Computed values: minimum optical phonon frequency, elastic constant C12 and mean nearest-neighbour distance of crystals of space group P3m1

The table lists 11 crystals of space group P3m1 with their minimum optical phonon frequency, elastic constant C12 and mean nearest-neighbour distance. All values were calculated with SevenNet-0 in SevenNet.

| crystal | min. optical phonon at Γ (cm⁻¹) | C12 (GPa) | mean nearest-neighbour distance (Å) |
|---|---|---|---|
| LuScO3 | 133.6 | 169 | 2.16 |
| GdScO3 | 125.9 | 157 | 2.17 |
| ZnIn6SiN8 | 65.6 | 97 | 2.00 |
| V2AlCu | 54.3 | 177 | 2.67 |
| Ag2AuSn | 34.4 | 62 | 2.89 |
| Cd2AsBr | 34.3 | 28 | 2.67 |
| Zn4TeSe3 | 34.1 | 43 | 2.51 |
| ZrSi5Ge3C3 | 32.8 | 78 | 2.09 |
| Mg2Cd2TeSe3 | 29.6 | 34 | 2.65 |
| Si5Ge2PbC4 | 19.0 | 51 | 2.01 |
| Zn5PbSe6 | 16.4 | 38 | 2.52 |

The elastic constant C12 ranges from 28 GPa for Cd2AsBr to 177 GPa for V2AlCu. Crystals with a higher minimum optical phonon frequency tend to have a higher elastic constant C12 as well. The rule is not strict.

Cd2AsBr is an exception. Its minimum optical phonon frequency is higher than that of Si5Ge2PbC4 (34.3 cm⁻¹ against 19.0 cm⁻¹). Yet its elastic constant C12 is lower: 28 GPa against 51 GPa. GdScO3 and V2AlCu also break the pattern. GdScO3 has the higher minimum optical phonon frequency, at 125.9 cm⁻¹ against 54.3 cm⁻¹. Yet its elastic constant C12 is lower: 157 GPa against 177 GPa. Split the table in two. The 3 crystals that contain selenium have a mean elastic constant C12 of 38 GPa. The others have a mean of 102 GPa.